### A survey of band gap, ionisation energy and electron affinity in films with (111) faces that contain fluorine

Using GPAW with HSE06@PBE, the band gap, ionisation energy and electron affinity were calculated for 12 films with (111) faces that contain fluorine, and the results are gathered in the table. The geometries were taken from an earlier relaxation carried out with PBE.

| crystal | crystal structure | film | band gap (eV) | ionisation energy (eV) | electron affinity (eV) |
|---|---|---|---|---|---|
| Ca2ClF3(111) | – | 13 Å, Cl at the surface | 6.82 | 9.6 | 2.783 |
| Cd3Br2F4(111) | – | 10 Å, Br at the surface | 3.12 | 7.9 | 4.817 |
| BaF2(111) | fluorite | 7.2 Å | 7.97 | 9.0 | 0.979 |
| Cd3H2F4(111) | – | 10 Å, H at the surface | 3.28 | 6.4 | 3.128 |
| CaF2(111) | fluorite | 6.4 Å | 8.55 | 9.8 | 1.264 |
| SrF2(111) | fluorite | 16.9 Å | 8.37 | 9.5 | 1.119 |
| Ca2HF3(111) | – | 13 Å, H at the surface | 5.67 | 6.8 | 1.131 |
| Si4F(111) | – | 13 Å, H-capped, F at the surface | 1.50 | 6.9 | 5.445 |
| PbF2(111) | fluorite | 3.5 Å | 5.02 | 8.1 | 3.065 |
| CdF2(111) | – | 10 Å, F at the surface | 5.12 | 10.0 | 4.850 |
| Ca2BrF3(111) | – | 13 Å, Br at the surface | 5.41 | 8.3 | 2.931 |
| Cd3Cl2F4(111) | – | 10 Å, Cl at the surface | 4.14 | 9.2 | 5.029 |

The largest band gap in the table belongs to CaF2(111) (8.55 eV), and the smallest to Si4F(111) (1.50 eV). In this set the electron affinity and the band gap pull in opposite directions: where the electron affinity is larger, the band gap is mostly smaller. Still, there are departures from the trend, such as CaF2(111) and BaF2(111). Here CaF2(111) has the larger electron affinity, at 1.264 eV against 0.979 eV, while its band gap is larger, at 8.55 eV against 7.97 eV. CdF2(111) and Cd3H2F4(111) also go against the tendency. With 4.850 eV, CdF2(111) has the larger electron affinity of the two (Cd3H2F4(111): 3.128 eV), but its band gap of 5.12 eV is larger than the 3.28 eV found for Cd3H2F4(111). On average, the band gap comes to 3.92 eV for the 4 crystals that contain cadmium and to 6.16 eV for the others.